# Lattice thermal conductivity at 300 K and maximum zone-centre phonon frequency without LO shift for crystals of space group P-43m that contain phosphorus

I calculated the lattice thermal conductivity at 300 K and maximum zone-centre phonon frequency without LO shift of 14 crystals of space group P-43m that contain phosphorus with PBEsol, using VASP, and put the results in the table below.

| crystal | lattice thermal conductivity at 300 K (W/(m K)) | max. phonon at Γ, no LO shift (cm⁻¹) |
|---|---|---|
| In4AsP3 | 38.8 | 310 |
| B4Sb3P | 175.4 | 667 |
| In4SbP3 | 16.6 | 296 |
| Al4Sb3P | 27.0 | 363 |
| Ga4BiP3 | 15.3 | 324 |
| Al4SbP3 | 32.2 | 404 |
| Ga3InP4 | 55.5 | 357 |
| Ga4SbP3 | 27.9 | 336 |
| In4BiP3 | 7.7 | 287 |
| Al3InP4 | 29.5 | 423 |
| Ga4As3P | 33.4 | 336 |
| AlGa3P4 | 54.8 | 430 |
| Ga4AsP3 | 44.0 | 350 |
| Al3GaP4 | 39.4 | 434 |

Crystals with a higher lattice thermal conductivity at 300 K mostly have a higher maximum zone-centre phonon frequency without LO shift as well, though not in every case. It doesn't hold for every pair. For In4AsP3 I get a lattice thermal conductivity at 300 K of 38.8 W/(m K) and a maximum zone-centre phonon frequency without LO shift of 310 cm⁻¹, for Al4Sb3P a lattice thermal conductivity at 300 K of 27.0 W/(m K) and a maximum zone-centre phonon frequency without LO shift of 363 cm⁻¹, so In4AsP3 has the higher lattice thermal conductivity at 300 K but its maximum zone-centre phonon frequency without LO shift is lower. Replacing one element by the next one down its group (Al4SbP3 404 cm⁻¹, Ga4SbP3 336 cm⁻¹, In4SbP3 296 cm⁻¹) lowers the maximum zone-centre phonon frequency without LO shift every time. I get the highest maximum zone-centre phonon frequency without LO shift for B4Sb3P, 667 cm⁻¹, and the lowest maximum zone-centre phonon frequency without LO shift for In4BiP3, 287 cm⁻¹.